Calculations with r2SCAN+D3(BJ) in the unnamed code supply the formation energy and mean nearest-neighbour distance of 7 crystals of space group Amm2, which the following table sets side by side. The formula alone fixes the mean atomic mass, so this column is not a computed result.

```
crystal,mean atomic mass (u),formation energy (eV/atom),mean nearest-neighbour distance (Å)
Hf2TiNbN2,88,-1.33,2.122
Zn3CdS4,55,-0.91,2.335
Sr4Bi2PN,102,-0.86,2.866
Sr4In2PN,78,-0.73,2.828
Al2PN,25,-0.42,1.962
B2PN,17,-0.27,1.577
Ga2PN,46,0.04,1.976
```

Sr4Bi2PN has the largest mean nearest-neighbour distance in the table, 2.866 Å, while B2PN has the smallest, 1.577 Å. Where the mean atomic mass is higher, the mean nearest-neighbour distance tends to be larger too. Compare Hf2TiNbN2 with Zn3CdS4. The mean atomic mass is higher for Hf2TiNbN2, 88 u against 55 u, and still the mean nearest-neighbour distance of Hf2TiNbN2 is smaller: 2.122 Å against 2.335 Å.